All values of electron affinity and band gap in this table come from HSE06@PBE calculations performed with GPAW on 7 films with (010) faces. For every crystal, the structure entering these calculations had first been relaxed with PBE.

```
crystal,crystal structure,film,electron affinity (eV),band gap (eV)
ZnCdHgS3(010),Cm,8.1 Å,4.257,2.3
AlGa4As5(010),Cm,8.2 Å,3.729,1.7
TlAgSe(010),Pnma,7.0 Å,3.559,1.7
AlGaSbAs(010),Cm,4.2 Å,3.454,2.3
Na3Ag2F5(010),Immm,7.3 Å,3.235,3.4
SiGe5(010),Imm2,"6.1 Å, H-capped",3.216,1.9
Si2Ge(010),Imm2,"5.9 Å, H-capped",3.064,2.2
```

Among these crystals, ZnCdHgS3(010) has the largest electron affinity, 4.257 eV, and Si2Ge(010) the smallest electron affinity, 3.064 eV. No clear relation between the electron affinity and the band gap is apparent in this table. Close agreement in electron affinity between Na3Ag2F5(010) (3.235 eV) and SiGe5(010) (3.216 eV) is not matched by their band gap, which is 3.4 eV and 1.9 eV.